Calculated work function and mean nearest-neighbour distance of films with (111) faces

Below are 8 films with (111) faces with their work function and mean nearest-neighbour distance. All values were calculated with PBEsol using Quantum ESPRESSO.

| crystal | crystal structure | film | work function (eV) | mean nearest-neighbour distance (Å) |
|---|---|---|---|---|
| K(111) | bcc | 12.0 Å | 2.18 | 4.387 |
| Mg3Sc(111) | – | 8 Å, Mg at the surface | 3.72 | 3.134 |
| Al(111) | fcc | 20.9 Å | 4.11 | 2.836 |
| Ag3Pt(111) | Cu3Au type | 4.6 Å | 5.06 | 2.752 |
| Ir3Ru2(111) | – | 11 Å, Ru at the surface | 5.24 | 2.634 |
| Rh(111) | fcc | 4.4 Å | 5.30 | 2.613 |
| Pd(111) | fcc | 13.4 Å | 5.35 | 2.740 |
| Au3Pd(111) | Cu3Au type | 4.7 Å | 5.61 | 2.800 |

On the whole, as mean nearest-neighbour distance rises, work function falls, with some departures. The tendency fails for Au3Pd(111) and Ir3Ru2(111). Although Au3Pd(111) has the larger mean nearest-neighbour distance (2.800 Å against 2.634 Å), its work function is larger (5.61 eV against 5.24 eV). Al(111) (mean nearest-neighbour distance 2.836 Å) and Au3Pd(111) (mean nearest-neighbour distance 2.800 Å) are close in mean nearest-neighbour distance but differ clearly in work function, 4.11 eV against 5.61 eV. Of all entries, K(111) has the largest mean nearest-neighbour distance, at 4.387 Å, and Rh(111) the smallest, at 2.613 Å.